### Calculated change in volume per atom, distance to the site's neighbours and maximum gap near the Fermi level for point defects in crystals that contain arsenic

Below are 12 point defects in crystals that contain arsenic. For each, the table gives change in volume per atom, distance to the site's neighbours and maximum gap near the Fermi level, calculated with PBE in VASP.

| crystal | crystal structure | defect | change in volume (%) | mean distance to neighbours (Å) | max. gap near the Fermi level (eV) |
|---|---|---|---|---|---|
| Ga5As4P | I-4 | Be-doped, cell of 30 atoms | -2.1 | 2.2718 | 0.662 |
| Al3InAs4 | P-43m | S-doped, cell of 32 atoms | -0.1 | 2.5326 | 1.003 |
| Al3Ga2As3P2 | Cm | 12.5% S | 0.4 | 2.4765 | 1.318 |
| Al5As4P | R3m | Zn-doped, cell of 30 atoms | -0.1 | 2.4698 | 1.185 |
| CsY2AsC | P4mm | 25% Ca, +1% biaxial strain in the (001) plane | 0.0 | 2.5756 | 0.607 |
| Al2In2SbAs2P | Pm | 12.5% Si | -0.2 | 2.5555 | 0.253 |
| Al2GaBAs4 | Pm | Ge-doped, cell of 32 atoms | 3.4 | 2.5814 | 0.342 |
| Al4AsP3 | Amm2 | Hg-doped, cell of 32 atoms | 1.3 | 2.5767 | 1.190 |
| Cu3AsS4 | Pmn2_1 | P-doped, cell of 32 atoms | -1.4 | 2.1183 | 0.510 |
| LiGaAsI | R3m | 14.3% Cd | 3.1 | 2.8339 | 0.575 |
| GaInAsP | R3m | C-doped, cell of 28 atoms | -3.2 | 2.1668 | 0.218 |
| Ga2AsP | P-4m2 | 25% Si, +1% biaxial strain in the (001) plane | 0.6 | 2.4093 | 0.363 |

There is a tendency here. Crystals with a larger distance to the site's neighbours mostly show a larger change in volume per atom too. Al2In2SbAs2P with 12.5% Si goes against this. Its distance to the site's neighbours is larger than that of Ga2AsP with 25% Si, 2.5555 Å against 2.4093 Å. Yet its change in volume per atom is smaller: -0.2 % against 0.6 %. Distance to the site's neighbours spans from 2.1183 Å for P-doped Cu3AsS4 to 2.8339 Å for LiGaAsI with 14.3% Cd. So LiGaAsI with 14.3% Cd has the largest distance to the site's neighbours and P-doped Cu3AsS4 the smallest distance to the site's neighbours.